**Crystals that contain tungsten and their computed minimum direct gaps**

Here we have 8 crystals that contain tungsten. Their minimum direct gaps were computed with PBE0@PBE, using GPAW 26.7.0. For the structures, we relied on a prior relaxation with rev-vdW-DF2. Unlike the other columns, the mean atomic mass needs no calculation, since the formula fixes it.

| crystal | structure | minimum direct gap (eV) | mean atomic mass (u) |
|---|---|---|---|
| W4TeSe5S2 | P3m1 | 1.53 | 110 |
| W2SeS3 | P2/m | 2.58 | 90 |
| WS2 | P6_3/mmc | 2.96 | 83 |
| WSe2 | P6_3/mmc | 2.81 | 114 |
| WMoTe4 | C2/m | 2.07 | 132 |
| WO2 | P6_3/mmc | 2.92 | 72 |
| WMoTe2Se2 | Pm | 2.19 | 115 |
| WMoSe4 | P-6m2 | 2.61 | 99 |

The mean atomic mass and the minimum direct gap tend to move in opposite directions: where the mean atomic mass is higher, the minimum direct gap is mostly smaller. The tendency does not hold for WSe2 and W2SeS3. The mean atomic mass is 114 u for WSe2 and 90 u for W2SeS3, while the minimum direct gap is 2.81 eV and 2.58 eV respectively, so the minimum direct gap of WSe2 is larger. W4TeSe5S2 and WMoTe2Se2 form one more exception. Although WMoTe2Se2 has the higher mean atomic mass (115 u, compared with 110 u for W4TeSe5S2), the minimum direct gap of WMoTe2Se2 is larger, at 2.19 eV against 1.53 eV. For WSe2 the mean atomic mass is 114 u, for WMoTe2Se2 it is 115 u, which is nearly the same. The minimum direct gap, however, is 2.81 eV for WSe2 and 2.19 eV for WMoTe2Se2.